Numerical results for films that contain indium: electron affinity and band gap

Listed below are 12 films that contain indium with their electron affinity and band gap, calculated in VASP at the PBE+D3(BJ) level. All calculations start from structures relaxed earlier with PBE.

```
crystal            crystal structure                     film  electron affinity (eV)  band gap (eV)
InAgSe2(110)                   I-42d                    4.4 Å                   4.045            1.8
Al2Ga2InAs5(010)                  Cm                    4.1 Å                   3.643            1.7
ZnIn2Se4(101)                  I-42m                    5.2 Å                   4.817            1.4
Al4InAs2P3(010)                   Cm                    8.0 Å                   4.148            1.3
Al2GaInP4(010)                    Cm                    9.9 Å                   4.373            1.1
AlInSbP(11-20)                  P3m1                    8.5 Å                   3.931            0.9
InBP2(11-20)                    P3m1                    3.7 Å                   4.348            0.9
AlInO3(001)                     C2/m                   11.7 Å                   5.427            0.9
InAs(110)                zinc blende                   10.9 Å                   4.266            0.6
Ga2InBiAs2(11-20)               P3m1                    8.6 Å                   3.984            0.5
GaInSb2(11-20)                   R3m                   11.4 Å                   4.068            0.5
Al2InSbP2(010)                     –  12 Å, Sb at the surface                   4.123            0.3
```

The band gap ranges from 0.3 eV for Al2InSbP2(010) to 1.8 eV for InAgSe2(110). The table shows no clear relation between the band gap and the electron affinity. Splitting the table gives 3 crystals that contain antimony, with a mean band gap of 0.6 eV. The other crystals average 1.1 eV.